This table lists the minimum direct gaps of 9 crystals that contain silicon, calculated with PBE+D3(BJ) in GPAW 26.7.0. For the structures, we relied on a prior relaxation with PBEsol. The mean atomic mass column comes straight from the chemical formula, not from the calculations.

```
crystal	structure	mean atomic mass (u)	minimum direct gap (eV)
Sr2Si	Pnma	67.78	0.3
Mg2Si	antifluorite	25.56	1.8
SiGe3O8	Cmmm	31.16	2.0
ZnCdSi2O6	R3	33.00	3.1
Si2GeN4	Cc	26.40	3.5
ZnSiN2	Pna2_1	30.37	3.7
Si2GeN4	P2_1/m	26.40	3.9
SiO2	Fd-3m	20.03	6.5
K2SiF6	Fm-3m	24.47	7.6
```

At 7.6 eV, the minimum direct gap of K2SiF6 is the largest minimum direct gap here. The smallest minimum direct gap is that of Sr2Si, at 0.3 eV. The mean atomic mass and the minimum direct gap mostly move in opposite directions, so a higher mean atomic mass usually means a smaller minimum direct gap. Not every pair fits. The mean atomic mass of ZnSiN2 is higher than that of Mg2Si (30.37 u against 25.56 u), and still the minimum direct gap of ZnSiN2 is larger (3.7 eV against 1.8 eV).